## Computed band gap and surface energy relative to the bulk and H2 for films with (11-20) faces that contain germanium

All entries are calculated values: the band gap and surface energy relative to the bulk and H2 of 7 films with (11-20) faces that contain germanium, computed with PBEsol using GPAW.

| crystal | crystal structure | film | band gap (eV) | surface energy against bulk and H2 (J/m²) |
|---|---|---|---|---|
| SiGe3(11-20) | R3m | 6.0 Å, H-capped | 1.37 | 0.31 |
| Ge2Sn(11-20) | P3m1 | 8.5 Å, H-capped | 0.71 | 0.37 |
| SiGe(11-20) | R-3m | 3.9 Å, H-capped | 2.05 | 0.24 |
| Ge(11-20) | R-3 | 12.3 Å, H-capped | 0.28 | 0.50 |
| Si5Ge(11-20) | P3m1 | 3.9 Å, H-capped | 2.04 | 0.19 |
| GeSn(11-20) | R-3m | 8.6 Å, H-capped | 0.49 | 0.29 |
| Si3Ge(11-20) | P3m1 | 5.8 Å, H-capped | 2.07 | 0.22 |

No crystal in the table exceeds the band gap of Si3Ge(11-20) (2.07 eV), and none falls below that of Ge(11-20) (0.28 eV). Band gap and surface energy relative to the bulk and H2 are negatively correlated in this set: crystals whose band gap is larger mostly have a lower surface energy relative to the bulk and H2.

SiGe3(11-20) and GeSn(11-20) run counter to this tendency. With 1.37 eV, SiGe3(11-20) has a larger band gap than GeSn(11-20) with 0.49 eV, but a higher surface energy relative to the bulk and H2: 0.31 J/m² compared with 0.29 J/m². Averaged over the 4 crystals that contain silicon, the band gap is 1.88 eV. For the remaining crystals the mean is 0.49 eV.